## Calculated maximum atomic spin moment and gap between filled and empty levels for point defects in crystals that contain lithium

Here are 7 point defects in crystals that contain lithium together with their maximum atomic spin moment and gap between filled and empty levels. These values are calculated, not measured: the method is HSE06@PBE, and the program is GPAW 26.7.0. A relaxation with PBEsol provided the crystal structures for these calculations.

```
crystal     crystal structure                                                defect  max. spin moment of an atom (μB)  gap between filled and empty levels (eV)
SrLi4Se2I2             P4/mmm             I vacancy (4-fold site), cell of 35 atoms                              0.02                                     0.669
Li3SbS3                   R-3                      H interstitial, cell of 29 atoms                              0.27                                     0.877
NaLiCl2                P4/mmm  Cl vacancy (next to 4 Li and 2 Na), cell of 31 atoms                              0.02                                     1.127
NaLi4F5                I4/mmm                            Zn-doped, cell of 50 atoms                              0.40                                     1.414
LiTaO3                    R3c                                               4.17% N                              0.26                                     1.954
Na2LiN3O6                Imm2             O vacancy (site 1 of 2), cell of 23 atoms                              0.49                                     2.607
LiAsF6                    R-3                      F interstitial, cell of 33 atoms                              0.56                                     4.456
```

Comparing the columns, crystals with a larger maximum atomic spin moment mostly have a larger gap between filled and empty levels as well. A departure from this is found for the H interstitial in Li3SbS3 and the Cl vacancy in NaLiCl2. Although the maximum atomic spin moment of the H interstitial in Li3SbS3 is larger (0.27 μB versus 0.02 μB), its gap between filled and empty levels is smaller (0.877 eV versus 1.127 eV). If we sort by gap between filled and empty levels, the F interstitial in LiAsF6 comes out on top with 4.456 eV and the I vacancy in SrLi4Se2I2 ends up last with 0.669 eV.